## Crystals that contain sulfur: band gap, volume per atom and formation energy

The table lists the band gap, volume per atom and formation energy of 10 crystals that contain sulfur, calculated with r2SCAN+D3(BJ)-ATM in the unnamed code. The mean atomic mass in the table is taken from the chemical formula, not from the calculations.

```json
[
  {"crystal": "Zn3Hg3Se2S4", "structure": "P1", "band gap (eV)": 0.6, "volume per atom (Å³)": 23.3, "formation energy (eV/atom)": -0.589, "mean atomic mass (u)": 90.3},
  {"crystal": "TaNbS5", "structure": "P1", "band gap (eV)": 0.5, "volume per atom (Å³)": 22.8, "formation energy (eV/atom)": -0.926, "mean atomic mass (u)": 62.0},
  {"crystal": "ZrHfS4", "structure": "P2/m", "band gap (eV)": 1.3, "volume per atom (Å³)": 22.7, "formation energy (eV/atom)": -1.882, "mean atomic mass (u)": 66.3},
  {"crystal": "As4S3O3", "structure": "C2", "band gap (eV)": 2.4, "volume per atom (Å³)": 20.6, "formation energy (eV/atom)": -0.674, "mean atomic mass (u)": 44.4},
  {"crystal": "Mo2Se3S", "structure": "P-6m2", "band gap (eV)": 0.7, "volume per atom (Å³)": 20.1, "formation energy (eV/atom)": -0.824, "mean atomic mass (u)": 76.8},
  {"crystal": "Ag8SO3", "structure": "F-43m", "band gap (eV)": 0.6, "volume per atom (Å³)": 19.6, "formation energy (eV/atom)": -0.085, "mean atomic mass (u)": 78.6},
  {"crystal": "WMoSe2S2", "structure": "P-6m2", "band gap (eV)": 0.9, "volume per atom (Å³)": 19.4, "formation energy (eV/atom)": -0.862, "mean atomic mass (u)": 83.6},
  {"crystal": "P4S3O3", "structure": "C2", "band gap (eV)": 2.3, "volume per atom (Å³)": 18.8, "formation energy (eV/atom)": -0.826, "mean atomic mass (u)": 26.8},
  {"crystal": "WS2", "structure": "R3m", "band gap (eV)": 1.2, "volume per atom (Å³)": 18.2, "formation energy (eV/atom)": -0.997, "mean atomic mass (u)": 82.7},
  {"crystal": "V2SeS", "structure": "P-6m2", "band gap (eV)": 0.0, "volume per atom (Å³)": 14.2, "formation energy (eV/atom)": -0.845, "mean atomic mass (u)": 53.2}
]
```

Zn3Hg3Se2S4 shows the largest volume per atom, 23.3 Å³, while V2SeS shows the smallest volume per atom, 14.2 Å³. In these data, the volume per atom gives no clear indication of the mean atomic mass.